**Point defects in crystals that contain nitrogen: calculated distance to the site's neighbours and change in volume per atom**

For 16 point defects in crystals that contain nitrogen, the distance to the site's neighbours and change in volume per atom were calculated with PET-OMat-S in UPET. The values are collected in the following table.

```
crystal	crystal structure	defect	mean distance to neighbours (Å)	change in volume (%)
Zr6CN5	P-3m1	5% S	2.4894	1.9
AlGaAsN	Pm	25% S	2.4496	-0.6
Sc3ZrN4	Pm-3m	P-doped, cell of 32 atoms	2.4270	3.5
Sc3In2N5	C2/m	25% Cd	2.4040	0.6
Y2Sc5N7	R-3m	4.76% O	2.3790	-0.2
Zr2Hf3N5	C2/m	6.67% O	2.3579	0.1
Sc2InN3	P-3m1	Mg-doped, cell of 36 atoms	2.3098	-1.0
Ta3Nb5N8	P3m1	4.17% O	2.2780	0.1
Hf2Ti2NbN5	R3m	25% Zr	2.2640	0.3
Y2ScInN4	I-4m2	Ti-doped, cell of 32 atoms	2.2309	-1.4
AlGa3In2N6	P3m1	8.33% Cd	2.2100	1.6
Nb3CN2	Amm2	6.67% V	2.1974	-1.4
WMoN2	P3m1	25% Ta	2.1970	1.0
ScAlGa2N4	P3m1	Hf-doped, cell of 32 atoms	2.0312	0.1
WN	wurtzite	25% Ti	1.9293	0.3
Si2SnN4	Pm	Cr-doped, cell of 28 atoms	1.8176	1.7
```

Among these crystals, Zr6CN5 with 5% S has the largest distance to the site's neighbours, at 2.4894 Å, and Cr-doped Si2SnN4 the smallest, at 1.8176 Å. The change in volume per atom and the distance to the site's neighbours show no clear relation in this table. The 3 crystals that contain zirconium have a mean distance to the site's neighbours of 2.4248 Å, while the others average 2.2075 Å.